This entry collects 18 films with (010) faces. For each one I list the surface energy, work function and mean nearest-neighbour distance, calculated in the unnamed code at the r2SCAN level.

```
crystal,crystal structure,film,surface energy (J/m²),work function (eV),mean nearest-neighbour distance (Å)
TiRuO4(010),Cmmm,13.2 Å,0.68,5.994,1.909
Nb2VWO8(010),Cmm2,6.8 Å,1.04,4.852,1.929
TaWMo2(010),Cmm2,9.1 Å,3.04,4.718,2.707
TiMo(010),Cmmm,16.4 Å,2.33,4.691,2.662
TiPtSi(010),Pnma,5.7 Å,2.40,4.635,2.445
TiW(010),Cmmm,11.3 Å,2.60,4.570,2.688
WMo(010),Cmmm,4.5 Å,3.14,4.567,2.586
TiAl2(010),Cmmm,18.2 Å,1.70,4.340,2.719
AuPdSn8(010),C222,5.8 Å,0.32,4.255,2.767
InBi(010),Immm,15.5 Å,0.38,4.136,3.073
ZrHfN2(010),C2/m,6.4 Å,2.56,3.924,2.133
Ti3CoPd2Ge3(010),Amm2,17.2 Å,2.06,3.865,2.487
TiSi(010),Cmmm,6.3 Å,1.16,3.549,2.639
VCrAs2(010),Pmc2_1,6.2 Å,2.27,3.357,2.353
ThWB4(010),Cmmm,9.6 Å,2.33,3.112,2.043
Hf2TiCN2(010),Imm2,6.8 Å,1.66,2.649,2.169
ZrTiNbN3(010),Imm2,6.6 Å,1.49,2.491,2.122
ZrHfNbN3(010),Imm2,9.0 Å,1.59,2.460,2.203
```

The surface energy runs from 0.32 J/m² for AuPdSn8(010) up to 3.14 J/m² for WMo(010). The work function does not follow the surface energy in any obvious way here.